For 13 nitrogen interstitials, the table gives the defect formation energy and maximum shift of a host atom that MACE yields at the MACE-MPA-0 level.

| crystal | crystal structure | defect | defect formation energy (eV) | max. shift of a host atom (Å) |
|---|---|---|---|---|
| HfTiN | Pmn2_1 | N interstitial, cell of 25 atoms | -3.1 | 0.1 |
| NbSi2 | P6_422 | N interstitial, cell of 28 atoms | 1.3 | 0.3 |
| NbVN2 | Pmm2 | N interstitial, cell of 33 atoms | 1.7 | 0.6 |
| Hf2N2O | I4/mmm | N interstitial, cell of 26 atoms | 1.8 | 0.4 |
| FeP | Pnma | N interstitial, cell of 33 atoms | 2.1 | 0.3 |
| Sb | R-3m | N interstitial, cell of 33 atoms | 2.1 | 0.7 |
| NbV2N3 | P-6m2 | N interstitial, cell of 25 atoms | 2.4 | 0.6 |
| ZrNbC2 | R-3m | N interstitial, cell of 29 atoms | 2.6 | 0.2 |
| Ti3CN2 | P-3m1 | N interstitial, cell of 25 atoms | 2.9 | 0.3 |
| Au3Pd | Cu3Au type | N interstitial, cell of 33 atoms | 3.4 | 0.1 |
| Au | fcc | N interstitial, cell of 28 atoms | 3.6 | 0.2 |
| Si3Ge3N8 | Imm2 | N interstitial, cell of 29 atoms | 5.0 | 0.5 |
| AlN | zinc blende | N interstitial, cell of 55 atoms | 7.2 | 0.6 |

The defect formation energy does not follow the maximum shift of a host atom in any clear way here. At 7.2 eV, the defect formation energy of the N interstitial in AlN exceeds that of every other crystal here, and at -3.1 eV, the defect formation energy of the N interstitial in HfTiN falls below all the rest. All defects here carry no charge. Their energies assume that atoms are exchanged with the pure elements.